# Exercise: ionisation energy and band gap for a set of films with (010) faces

The values in the table were not taken from experiment but calculated with PBEsol in Quantum ESPRESSO: they gave the ionisation energy and band gap of 18 films with (010) faces.

| crystal | crystal structure | film | ionisation energy (eV) | band gap (eV) |
|---|---|---|---|---|
| BaSrI2F2(010) | P2_1/m | 4.6 Å | 6.3 | 4.5 |
| Li4TaAlO6(010) | Amm2 | 15.5 Å | 5.1 | 3.2 |
| Zr3Si3Br2N6F4(010) | – | 7 Å, Br at the surface | 5.8 | 2.8 |
| TiO2(010) | Pbcn | 8.2 Å | 7.2 | 2.7 |
| ZrHfO4(010) | Pmmn | 5.4 Å | 4.7 | 2.5 |
| NbGaO4(010) | Cmmm | 10.0 Å | 7.3 | 1.7 |
| AlGa3As3P(010) | Cm | 4.0 Å | 5.4 | 1.6 |
| Al2GaInN4(010) | Cm | 6.4 Å | 5.7 | 1.6 |
| Al2Ga3Sb4As(010) | Cm | 4.3 Å | 5.0 | 1.2 |
| Al2GaAs2P(010) | Imm2 | 11.9 Å | 5.3 | 1.0 |
| Ga3AsP2(010) | Cm | 17.5 Å | 5.1 | 0.9 |
| TaNO(010) | P2_1/c | 10.1 Å | 3.2 | 0.7 |
| Al3Ga3Sb2As3P(010) | Cm | 18.4 Å | 4.9 | 0.6 |
| Sc4AlInN6(010) | C2/m | 14.1 Å | 3.5 | 0.5 |
| Sc3InN4(010) | C2/m | 8.0 Å | 3.8 | 0.4 |
| SiGe3H(010) | – | 13 Å, H-capped, H at the surface | 4.3 | 0.3 |
| Sb2Te2Se(010) | C2/m | 6.3 Å | 4.6 | 0.3 |
| LiCo2AgO4(010) | C2/m | 5.7 Å | 4.5 | 0.2 |

As a rule, though not without exceptions, the crystals with the higher ionisation energy were also those with the larger band gap. Comparing Al2GaAs2P(010) with ZrHfO4(010) gave a counterexample. The ionisation energy of Al2GaAs2P(010), 5.3 eV, was higher than that of ZrHfO4(010), 4.7 eV, whereas its band gap, 1.0 eV, was smaller than the 2.5 eV found for ZrHfO4(010).